Crystals of space group P2/m: densities of states near the Fermi level

We calculated densities of states near the Fermi level for 12 crystals of space group P2/m. The method was LDA. The program was FLEUR MaX-R8.1. The results are listed below. The input structures had been relaxed with PBE. The mean atomic mass follows directly from the formula of each crystal.

| crystal | DOS within 0.2 eV of the Fermi level (states/eV per atom) | mean atomic mass (u) |
|---|---|---|
| Cr2CuS4 | 0.582 | 42.25 |
| AlNiCu2 | 0.446 | 53.19 |
| MnFe2Co | 1.565 | 56.39 |
| MnFe2Ni3 | 1.055 | 57.12 |
| Fe2CoNi | 1.112 | 57.33 |
| Al3Co2CuRu2 | 0.985 | 58.06 |
| HfWMo2N4 | 0.448 | 76.28 |
| MnFe2Pd3 | 0.699 | 80.98 |
| Fe2NiPt | 0.949 | 91.37 |
| MnFe2Pt3 | 0.829 | 125.31 |
| TiTaRe2 | 0.526 | 150.31 |
| Au3Pd2Pt2Rh | 1.327 | 162.10 |

The density of states near the Fermi level ranges from 0.446 states/eV per atom for AlNiCu2 to 1.565 states/eV per atom for MnFe2Co. Sorting by density of states near the Fermi level gives no clear order in mean atomic mass.